This table holds calculated band gaps for 8 crystals that contain lanthanum. The method was r2SCAN, run in GPAW 26.7.0. Before these calculations, the structures had been relaxed with PBE. The mean atomic mass comes from the formula alone. No calculation is needed for it.

\begin{tabular}{lrr}
\hline
crystal & band gap (eV) & mean atomic mass (u) \\
\hline
La2YScO6 (P3m1) & 3.71 & 50.8 \\
LaFePtSn2 (I-4m2) & 0.00 & 125.5 \\
KLaHf2Se6 (P4/mmm) & 0.45 & 100.9 \\
La2LuYO6 (P3m1) & 4.48 & 63.8 \\
LaRuSi3 (I4mm) & 0.00 & 64.8 \\
LaScSi2Ge2 (P2) & 0.00 & 64.2 \\
LaTaO4 (P-4m2) & 2.44 & 64.0 \\
La3Ga (Cu3Au type) & 0.00 & 121.6 \\
\hline
\end{tabular}

In most pairs of crystals, the one with the larger band gap has the lower mean atomic mass. KLaHf2Se6 and LaScSi2Ge2 break the tendency. With 0.45 eV, the band gap of KLaHf2Se6 is larger than the 0.00 eV of LaScSi2Ge2. Its mean atomic mass, 100.9 u, is higher than the 64.2 u of LaScSi2Ge2. Of the crystals listed, 3 contain oxygen. Their band gap averages 3.54 eV, against 0.09 eV for the others.